For 8 point defects in crystals that contain silicon I calculated the outward shift of the neighbours, maximum shift of a host atom and defect formation energy with SevenNet-l3i5, using SevenNet. The results are in the table below.

```
crystal	crystal structure	defect	mean outward shift of neighbours (Å)	max. shift of a host atom (Å)	defect formation energy (eV)
Si2GeN4	Pm	Si vacancy (site 1 of 4), cell of 27 atoms	0.2	0.243	10.93
Si5SnC6	P3m1	Si vacancy (site 4 of 5), cell of 47 atoms	0.3	0.374	6.80
SiGeO4	P2_1/c	O vacancy (next to 1 Ge and 2 Si), cell of 35 atoms	0.0	0.212	4.94
HfSiGe2O8	Cmmm	O vacancy (next to 1 Ge, 1 Hf and 1 Si), cell of 23 atoms	-0.1	0.606	4.46
SiGe3	R-3m	Ge vacancy (site 3 of 3), cell of 31 atoms	-0.4	0.455	1.34
Si3Ge5Sn2	Cm	Si vacancy (site 2 of 3), cell of 29 atoms	-0.5	1.985	0.56
Si2Ge3Sn	Imm2	Si-on-Sn antisite, cell of 30 atoms	-0.2	0.208	-0.08
SiGe7	P3m1	Si-on-Ge antisite (site 7 of 7), cell of 32 atoms	-0.1	0.056	-0.13
```

On the whole, outward shift of the neighbours rises with defect formation energy in this table, with some exceptions. The Ge vacancy in SiGe3 does not fit the trend. Compared with the Si-on-Ge antisite in SiGe7, its defect formation energy is higher (1.34 eV against -0.13 eV), while its outward shift of the neighbours is smaller (-0.4 Å against -0.1 Å). The highest defect formation energy in the table belongs to the Si vacancy in Si2GeN4 (10.93 eV), the lowest to the Si-on-Ge antisite in SiGe7 (-0.13 eV). All defects here are neutral. Their energies refer to exchanging atoms with the pure elements.